### Crystals of 5 elements: band gaps

We calculated the band gaps of 13 crystals of 5 elements. The method was HSE06@PBE, and the program was GPAW. Before these calculations, all structures had been relaxed with PBEsol. The mean atomic mass needs no calculation. The formula fixes it. Not every crystal here may be possible to make. Calculations of this kind cannot tell, and some are known only on paper.

| crystal | band gap (eV) | mean atomic mass (u) |
|---|---|---|
| AlGaIn2As3P (Cm) | 1.22 | 72.76 |
| YAl2Ga2InAs6 (Cm) | 1.30 | 70.56 |
| Al2GaInAs3P (Amm2) | 1.23 | 61.78 |
| AlGaIn2AsP3 (Cm) | 1.82 | 61.77 |
| Cd4Si2GeSnN8 (P1) | 2.18 | 50.58 |
| YAl2Ga2InP6 (Cm) | 2.01 | 48.58 |
| SnH5CI3N2 (Amm2) | 0.90 | 45.37 |
| Ba3NbGa3Si2O14 (P321) | 5.55 | 43.23 |
| Na6AsPSe4S4 (P1) | 1.96 | 43.00 |
| YAl2Ga2InN6 (C2) | 2.65 | 40.10 |
| YAl2Ga2InN6 (Cm) | 2.75 | 40.10 |
| Mg6Zn4CdHgO12 (P1) | 2.63 | 38.01 |
| CaLiNbSnO6 (F-43m) | 5.56 | 35.46 |

CaLiNbSnO6 has the largest band gap in the table, 5.56 eV. SnH5CI3N2 has the smallest, 0.90 eV. The table shows a trend. When the band gap is larger, the mean atomic mass is mostly lower. SnH5CI3N2 and YAl2Ga2InAs6 are a counterexample. With 1.30 eV against 0.90 eV, YAl2Ga2InAs6 has the larger band gap. But its mean atomic mass is higher: 70.56 u, against 45.37 u for SnH5CI3N2. Of the crystals here, 3 contain oxygen. For them the mean band gap is 4.58 eV, against 1.80 eV for the others. The series YAl2Ga2InN6 (Cm) 2.75 eV, YAl2Ga2InP6 2.01 eV, YAl2Ga2InAs6 1.30 eV replaces one element by heavier members of its group. The band gap falls each time.